Maximum shift of a host atom, gap between filled and empty levels and outward shift of the neighbours of point defects in crystals that contain oxygen

Here we look at 8 point defects in crystals that contain oxygen. Their maximum shift of a host atom, gap between filled and empty levels and outward shift of the neighbours were calculated in VASP with PBE, and the table below shows the results.

| crystal | crystal structure | defect | max. shift of a host atom (Å) | gap between filled and empty levels (eV) | mean outward shift of neighbours (Å) |
|---|---|---|---|---|---|
| SnO2 | I4_1/amd | Sn vacancy, cell of 29 atoms | 0.60 | 0.00 | 0.223 |
| Ca4Al6SO12 | I-43m | Al vacancy, cell of 45 atoms | 0.56 | 0.06 | 0.084 |
| HfSi2SnO8 | I-4m2 | Si-on-Sn antisite, cell of 48 atoms | 0.32 | 2.27 | −0.076 |
| AlInO3 | R32 | Al-on-In antisite, cell of 40 atoms | 0.26 | 2.29 | −0.179 |
| ZnSiO3 | Imm2 | Zn vacancy, cell of 29 atoms | 0.21 | 0.00 | 0.097 |
| NaO | P-62m | Na vacancy (site 1 of 2), cell of 35 atoms | 0.18 | 0.00 | 0.106 |
| KTaO3 | cubic perovskite | K vacancy, cell of 39 atoms | 0.03 | 0.00 | 0.024 |
| MgZn3O4 | Pm-3m | Zn-on-Mg antisite, cell of 32 atoms | 0.02 | 0.96 | 0.024 |

There is a general tendency in the table for the outward shift of the neighbours to decrease as the gap between filled and empty levels increases. Not every pair follows the trend. Compare the Al vacancy in Ca4Al6SO12 and the K vacancy in KTaO3: the gap between filled and empty levels is 0.06 eV for the Al vacancy in Ca4Al6SO12 and 0.00 eV for the K vacancy in KTaO3, while the outward shift of the neighbours is 0.084 Å and 0.024 Å, so here the outward shift of the neighbours is larger for the crystal whose gap between filled and empty levels is larger.